**Density and volume per atom of crystals of two elements**

In this example, 8 crystals of two elements are compared. Their density and volume per atom were calculated with PBEsol, using VASP 6.6.1.

```
crystal	structure	density (g/cm³)	volume per atom (Å³)
MgI2	fluorite	4.53	33.95
EuSe	rock salt	7.08	27.09
PbS	WC type	7.69	25.83
SnO	Cm	6.09	18.38
Al3Au	I4/mmm	7.13	16.18
W2N3	P6_3/mmc	11.98	11.36
LaB6	Pm-3m	4.80	10.07
Al2O3	R-3c	3.96	8.56
```

No clear relation between volume per atom and density can be seen in this table. The density of a crystal is obtained by dividing the mean atomic mass by the volume per atom. If the mass is given in u and the volume in Å³, the result is multiplied by 1.6605 to get g/cm³.